The table lists the calculated defect formation energy, maximum shift of a host atom and outward shift of the neighbours of 12 germanium vacancies in crystals that contain nitrogen. All values were obtained with SevenNet-l3i5 in SevenNet.

```
crystal      crystal structure                                                                 defect  defect formation energy (eV)  max. shift of a host atom (Å)  mean outward shift of neighbours (Å)
SiGe3N4O2                   P1                             Ge vacancy (site 3 of 3), cell of 29 atoms                           9.7                          0.256                                 −0.02
SiGe5N8                     Pm                             Ge vacancy (site 4 of 5), cell of 27 atoms                           9.1                          0.126                                  0.04
Ge3N4                   P6_3/m                                           Ge vacancy, cell of 27 atoms                           8.9                          0.123                                  0.05
SiGeN2O                     Cm  Ge vacancy, −1.5% biaxial strain in the (001) plane, cell of 34 atoms                           9.5                          0.208                                  0.08
Si2Ge3SnN8                  C2                             Ge vacancy (site 1 of 2), cell of 27 atoms                           8.0                          0.205                                  0.09
Si3Ge3N8                   P-6                                           Ge vacancy, cell of 27 atoms                           8.7                          0.102                                  0.09
Ge2SiN4                 P2_1/m                             Ge vacancy (site 2 of 2), cell of 27 atoms                           9.0                          0.161                                  0.09
Si2GeN4                     Pm                             Ge vacancy (site 2 of 2), cell of 27 atoms                           8.6                          0.161                                  0.09
Ge2SnN4                 P2_1/m                             Ge vacancy (site 1 of 2), cell of 27 atoms                           8.9                          0.562                                  0.10
LiGe2N3                 Cmc2_1                                           Ge vacancy, cell of 35 atoms                           8.9                          0.198                                  0.13
Zr3Ge3N8                    R3                                           Ge vacancy, cell of 27 atoms                           4.2                          1.021                                  0.23
Zn3Al2Ge3N8               Cmm2                             Ge vacancy (site 2 of 2), cell of 31 atoms                           3.8                          1.028                                  0.57
```

In general, a larger outward shift of the neighbours is accompanied by a lower defect formation energy. An exception to this trend is the Ge vacancy in LiGe2N3: its outward shift of the neighbours is larger than that of the Ge vacancy in Si2Ge3SnN8 (0.13 Å vs 0.09 Å), yet its defect formation energy is higher (8.9 eV vs 8.0 eV). An additional case in which the trend is not obeyed is given by the Ge vacancy in Ge2SnN4 and the Ge vacancy in Si2GeN4. Of the two, the larger outward shift of the neighbours is found for the Ge vacancy in Ge2SnN4, at 0.10 Å versus 0.09 Å, while the defect formation energy of the Ge vacancy in Ge2SnN4 is higher, at 8.9 eV versus 8.6 eV. Of the crystals listed, the Ge vacancy in SiGe3N4O2 has the highest defect formation energy (9.7 eV) and the Ge vacancy in Zn3Al2Ge3N8 the lowest defect formation energy (3.8 eV). The 7 crystals that contain silicon have a mean defect formation energy of 8.9 eV, whereas the mean for the remaining crystals is 6.9 eV. All defects were treated as neutral. Their energies are given for exchange of atoms with the pure elements.